Below are lattice parameter b and lattice parameter a of 7 crystals of space group Pmmm that contain niobium. We calculated them with SIESTA at the optB88-vdW level.

| crystal | b (Å) | a (Å) |
|---|---|---|
| Ti5Nb | 3.854 | 2.9669 |
| Ta3NbW4 | 4.564 | 3.2362 |
| Ta3Nb3W2 | 4.617 | 3.2738 |
| Ta3Nb4W | 4.659 | 3.2895 |
| Ta3Nb5 | 4.674 | 3.3111 |
| NbVSi2 | 3.818 | 3.4352 |
| Ti6Nb2Si7Ge | 4.509 | 3.6191 |

In these crystals, lattice parameter a and lattice parameter b do not appear to be related in any clear way.